**Crystals of three elements and their Debye temperature, longitudinal speed of sound and volume per atom**

Here we look at 12 crystals of three elements. For each one, PET-OMat-S calculations in UPET gave the Debye temperature, longitudinal speed of sound and volume per atom shown in the table.

| crystal | structure | elastic Debye temperature (K) | longitudinal speed of sound (km/s) | volume per atom (Å³) |
|---|---|---|---|---|
| VMo3N2 | C2/m | 551.28 | 7.14 | 11.878 |
| TiNbGe4 | F222 | 439.89 | 5.69 | 16.367 |
| NiCuRu | P3m1 | 436.03 | 5.66 | 12.343 |
| TaWC | P3m1 | 398.23 | 5.28 | 13.279 |
| LiYS2 | R-3m | 350.89 | 5.10 | 20.405 |
| MnNi6Pt5 | P4/mmm | 330.64 | 4.57 | 13.123 |
| Co2IrSn3 | Cmmm | 319.78 | 4.65 | 18.219 |
| TaVGe2 | R-3m | 277.69 | 4.62 | 17.034 |
| AlGa5Sb6 | Cm | 247.33 | 3.99 | 30.080 |
| ScAlAs2 | R3m | 234.75 | 4.69 | 26.135 |
| Al3In2Bi5 | R3m | 164.09 | 3.00 | 36.196 |
| ThErAu2 | Pmma | 130.72 | 2.92 | 25.085 |

The largest volume per atom in the table belongs to Al3In2Bi5 (36.196 Å³), the smallest to VMo3N2 (11.878 Å³). Compare the volume per atom and Debye temperature columns: a larger volume per atom tends to go with a lower Debye temperature. Not every pair follows this. For TiNbGe4 and MnNi6Pt5 the volume per atom is 16.367 Å³ and 13.123 Å³, and the Debye temperature is 439.89 K and 330.64 K, so TiNbGe4 has the larger volume per atom but the higher Debye temperature. The 3 crystals that contain aluminium have a mean volume per atom of 30.804 Å³, the others one of 16.415 Å³.